For 14 films with (100) faces that contain iron, the maximum atomic spin moment, density of states near the Fermi level and work function given here were calculated with PBEsol, using Quantum ESPRESSO.

| crystal | crystal structure | film | max. spin moment of an atom (μB) | DOS within 0.2 eV of the Fermi level (states/eV per atom) | work function (eV) |
|---|---|---|---|---|---|
| Mn2FeSn(100) | Ama2 | 4.2 Å | 3.222 | 1.0 | 4.5 |
| Mn3FeAs2(100) | – | 7 Å, Fe at the surface | 3.185 | 0.8 | 4.3 |
| MnFe3Co(100) | – | 11 Å, Mn at the surface | 3.146 | 0.9 | 4.2 |
| Fe3CoNi3(100) | Imm2 | 6.2 Å | 2.912 | 1.2 | 4.4 |
| FeCo2Ni(100) | I-4m2 | 7.0 Å | 2.899 | 1.1 | 4.8 |
| FeNi3(100) | Pmmn | 6.0 Å | 2.893 | 1.2 | 5.2 |
| FeNi(100) | P4/nmm | 6.1 Å | 2.838 | 1.1 | 4.4 |
| Fe2Co5(100) | C2/m | 8.1 Å | 2.788 | 0.9 | 4.6 |
| FeCoNi(100) | C2/m | 18.1 Å | 2.763 | 0.9 | 5.1 |
| MnFe6(100) | C2/m | 4.4 Å | 2.672 | 1.4 | 4.4 |
| CrFe4(100) | C2/m | 11.4 Å | 2.473 | 0.9 | 4.2 |
| FeBiI(100) | Pmn2_1 | 3.7 Å | 2.223 | 1.0 | 4.1 |
| GaFe2N(100) | P2_1 | 12.2 Å | 1.930 | 0.7 | 4.4 |
| FeCoB2(100) | Pmn2_1 | 6.0 Å | 1.782 | 0.6 | 5.2 |

No clear connection between the work function and the maximum atomic spin moment can be seen among these crystals. For the 5 crystals in the table that contain nickel, the mean work function comes to 4.8 eV. The remaining crystals have a mean of 4.4 eV.